Films that contain sodium: electron affinity, ionisation energy and band gap

This table brings together 6 films that contain sodium and reports their electron affinity, ionisation energy and band gap, which we compute with revTPSS in VASP. The structures we use had previously been relaxed with a different method, PBEsol.

| crystal | crystal structure | film | electron affinity (eV) | ionisation energy (eV) | band gap (eV) |
|---|---|---|---|---|---|
| NaClO3(001) | P2_1/m | 6.2 Å | 1.09 | 6.776 | 5.7 |
| Na2Ag5Br7(110) | – | 14 Å, Na at the surface | 3.01 | 4.455 | 1.4 |
| NaSi2N3(110) | Cmc2_1 | 9.5 Å | 1.22 | 4.443 | 3.2 |
| Na4HgP2(11-20) | R-3m | 7.5 Å | 2.79 | 3.473 | 0.7 |
| Na3AlP2(001) | Ibam | 4.5 Å | 1.89 | 2.813 | 0.9 |
| Na3Sb(0001) | P6_3/mmc | 14.2 Å | 2.03 | 2.771 | 0.7 |

On the whole, the band gap grows with the ionisation energy: where the ionisation energy is higher, the band gap is mostly larger too. Compare Na2Ag5Br7(110) with NaSi2N3(110): the ionisation energy of Na2Ag5Br7(110), 4.455 eV, exceeds that of NaSi2N3(110), 4.443 eV, yet the band gap of Na2Ag5Br7(110), 1.4 eV, is smaller than the 3.2 eV of NaSi2N3(110).